For 8 crystals of two elements, the minimum direct gap, density and mean nearest-neighbour distance were calculated in GPAW with PBE+D3, and the table collects the results.

| crystal | minimum direct gap (eV) | density (g/cm³) | mean nearest-neighbour distance (Å) |
|---|---|---|---|
| AuI (P4_2/ncm) | 1.61 | 8.31 | 2.66 |
| GaSe (P6_3mc) | 0.73 | 4.90 | 2.47 |
| SnS2 (Fd-3m) | 1.23 | 4.31 | 2.59 |
| SnS2 (I-42d) | 1.69 | 3.69 | 2.42 |
| AlN (zinc blende) | 4.07 | 3.22 | 1.90 |
| MgF2 (R-3m) | 6.68 | 3.01 | 2.03 |
| Li2Se (antifluorite) | 3.60 | 2.99 | 2.56 |
| LiC (Immm) | 3.50 | 1.37 | 1.72 |

Where the density was higher, the minimum direct gap was usually smaller. This did not hold for AlN and LiC. AlN had a higher density (3.22 g/cm³, against 1.37 g/cm³ for LiC), and yet its minimum direct gap was larger: 4.07 eV against 3.50 eV.